The density of states near the Fermi level, work function, surface energy and maximum atomic spin moment of 6 films that contain germanium were determined by PBE calculations in GPAW and are presented below.

| crystal | crystal structure | film | DOS within 0.2 eV of the Fermi level (states/eV per atom) | work function (eV) | surface energy (J/m²) | max. spin moment of an atom (μB) |
|---|---|---|---|---|---|---|
| Fe2SiGe(100) | P2_1 | 13.7 Å | 0.91 | 4.41 | 1.549 | 2.0 |
| Mn3Ge(0001) | P6_3/mmc | 6.3 Å | 1.14 | 4.52 | 1.861 | 2.2 |
| MnGaGe(100) | P4/nmm | 9.9 Å | 0.46 | 4.50 | 1.052 | 2.7 |
| FeGe(10-10) | P6/mmm | 15.7 Å | 0.78 | 4.46 | 1.331 | 1.9 |
| CrGeTe2(10-10) | P-3m1 | 3.6 Å | 0.53 | 4.79 | 0.394 | 3.4 |
| CoGe(110) | CsCl type | 4.1 Å | 0.90 | 4.52 | 1.067 | 0.7 |

The density of states near the Fermi level ranges from 0.46 states/eV per atom for MnGaGe(100) to 1.14 states/eV per atom for Mn3Ge(0001). The surface energy generally follows the density of states near the Fermi level, being higher in crystals whose density of states near the Fermi level is higher. One departure from the trend concerns CrGeTe2(10-10) and MnGaGe(100): the density of states near the Fermi level of CrGeTe2(10-10) is higher (0.53 states/eV per atom versus 0.46 states/eV per atom), yet its surface energy (0.394 J/m²) is lower than that of MnGaGe(100) (1.052 J/m²).